The following table contains 9 point defects in crystals that contain titanium. For each, the distance to the site's neighbours and substitution energy were computed with r2SCAN in VASP.

| crystal | crystal structure | defect | mean distance to neighbours (Å) | substitution energy (eV) |
|---|---|---|---|---|
| Ti8N5 | P-4m2 | O-doped, cell of 26 atoms | 2.124 | −1.53 |
| Ti3WC2 | Ima2 | N-doped, cell of 24 atoms | 2.099 | −1.40 |
| TiSiC2 | P3m1 | Al-doped, cell of 36 atoms | 2.035 | 1.03 |
| Ti5Si3 | P6_3/mcm | Nb-doped, cell of 32 atoms | 2.633 | 0.22 |
| Ti4As3 | I-43d | Ga-doped, cell of 28 atoms | 2.679 | 1.03 |
| Zr3TiO8 | I-42m | Cl-doped, cell of 24 atoms | 2.589 | 4.22 |
| YTi2Ga4 | I4/mmm | Si-doped, cell of 28 atoms | 2.774 | −0.06 |
| Ti2Sn | P6_3/mmc | Bi-doped, cell of 36 atoms | 2.964 | 0.94 |
| Ti2Si3C5 | P3m1 | Sc-doped, cell of 30 atoms | 2.159 | 1.59 |

The distance to the site's neighbours and the substitution energy do not appear to be related in any systematic way here. The mean distance to the site's neighbours is 2.098 Å for the 3 crystals that contain carbon and 2.627 Å for all other crystals in the table. Energies are reported for neutral defects, taking the pure elements as the reservoirs for exchanged atoms.